For this exercise I calculated the minimum direct gaps of 9 crystals that contain lithium with WC, running GPAW 26.7.0, and collected the results in the table below. I took crystal structures that had already been relaxed with PBE. The mean atomic mass column is taken from the formula, not from the calculations.

```
crystal     structure  mean atomic mass (u)  minimum direct gap (eV)
Li2Si2O5         Ccc2                 16.67                     5.42
LiYNCl            R3m                 36.33                     3.42
KLiBr2         P4/mmm                 51.46                     3.24
NaLiTa2O6        Amm2                 48.78                     2.82
NaLiBi2F12       R-3m                 42.24                     2.63
RbLiNb2O6         R32                 37.42                     1.67
Li2NbBiO6         R-3                 41.18                     1.56
KLiSnN2         P-4m2                 38.55                     0.63
LiScCoH5       P4/nmm                 14.48                     0.16
```

I find no clear connection between mean atomic mass and minimum direct gap among these crystals. The minimum direct gap ranges from 0.16 eV for LiScCoH5 up to 5.42 eV for Li2Si2O5.

These results do not show that every crystal here can be made, and a few exist only on paper.